Ran 11 arsenic vacancies in GPAW 26.7.0 with LDA. The table lists the resulting maximum shift of a host atom and outward shift of the neighbours.

\begin{tabular}{lrrrr}
\hline
crystal & crystal structure & defect & max. shift of a host atom (Å) & mean outward shift of neighbours (Å) \\
\hline
InAs & zinc blende & As vacancy, cell of 31 atoms & 0.33 & -0.33 \\
AlGa4As5 & Cm & As vacancy (site 3 of 5), cell of 29 atoms & 0.35 & -0.30 \\
Al6As5P & P3m1 & As vacancy (site 1 of 5), cell of 35 atoms & 0.45 & -0.30 \\
In6As5P & C222 & As vacancy (site 3 of 3), cell of 23 atoms & 0.47 & -0.31 \\
In2AsP & P-4m2 & As vacancy, cell of 31 atoms & 0.48 & -0.36 \\
K5AuAsP & P6\_3mc & As vacancy, cell of 31 atoms & 0.48 & -0.30 \\
GaAlAs2 & Cm & As vacancy (site 2 of 4), cell of 31 atoms & 0.55 & -0.16 \\
GaAs & wurtzite & As vacancy, cell of 35 atoms & 0.59 & -0.26 \\
Al2GaAs3 & P3m1 & As vacancy (next to 3 Al and 1 Ga), cell of 23 atoms & 0.64 & -0.22 \\
As2Se3 & – & As vacancy (6-fold site), sheet, cell of 29 atoms & 0.86 & -0.15 \\
Ga2InAs3 & Imm2 & As vacancy (next to 3 Ga and 1 In), cell of 29 atoms & 0.99 & -0.24 \\
\hline
\end{tabular}

Sorting by outward shift of the neighbours roughly sorts by maximum shift of a host atom too. A larger outward shift of the neighbours mostly goes with a larger maximum shift of a host atom. Not all pairs follow. For the As vacancy in AlGa4As5, outward shift of the neighbours is -0.30 Å and maximum shift of a host atom is 0.35 Å. For the As vacancy in In2AsP, outward shift of the neighbours is -0.36 Å and maximum shift of a host atom is 0.48 Å. So the larger outward shift of the neighbours comes with the smaller maximum shift of a host atom here. The maximum shift of a host atom of the As vacancy in Ga2InAs3 is the largest here, 0.99 Å. That of the As vacancy in InAs is the smallest, 0.33 Å.